# Table of mean nearest-neighbour distance and longitudinal speed of sound for crystals that contain neodymium

The values in the following table are the mean nearest-neighbour distance and longitudinal speed of sound of 18 crystals that contain neodymium. I obtained them from MACE-MPA-0 calculations carried out in MACE 0.3.16.

```
crystal             mean nearest-neighbour distance (Å)  longitudinal speed of sound (km/s)
LaNd3Zr4O14 (R-3m)                               2.1803                               6.771
Nd2AlGaO6 (R-3)                                  2.0159                               6.553
NdMn6Si6 (P6/mmm)                                2.4774                               6.138
NdFe3B4 (Pm)                                     2.0019                               6.086
NdTiSO2 (P4/mmm)                                 2.2291                               6.046
NdMn6Si5Ge (P6mm)                                2.4945                               5.830
NdMn6Si3Ge3 (P3m1)                               2.5214                               5.751
NdMn6SiGe5 (P-6m2)                               2.5556                               5.362
LiNdSO (P4/nmm)                                  2.3786                               5.236
PaBa2NdO6 (Fm-3m)                                2.3993                               5.169
LaNdO3 (P3m1)                                    2.4152                               4.947
LaNdS2 (P4/mmm)                                  2.9083                               4.777
NdGaGe (P-6m2)                                   2.7224                               4.317
NdSe (rock salt)                                 2.9891                               3.876
NdAlAu (P6_3/mmc)                                2.8687                               3.583
NdAuPb (P6_3mc)                                  2.9758                               3.118
NaNdBiI (P4/mmm)                                 3.2406                               3.083
LaNd (R-3m)                                      3.7124                               2.826
```

Where one crystal has a larger mean nearest-neighbour distance than another, its longitudinal speed of sound is usually lower. The tendency does not hold for NdMn6Si6 and LiNdSO: with 2.4774 Å the mean nearest-neighbour distance of NdMn6Si6 is larger than the 2.3786 Å of LiNdSO, while the longitudinal speed of sound of NdMn6Si6, 6.138 km/s, is higher than that of LiNdSO, 5.236 km/s.

Taking only the 6 crystals that contain oxygen, I get a mean longitudinal speed of sound of 5.787 km/s. For the rest the mean is 4.562 km/s. I find the highest longitudinal speed of sound for LaNd3Zr4O14 and the lowest for LaNd, at 6.771 km/s and 2.826 km/s respectively.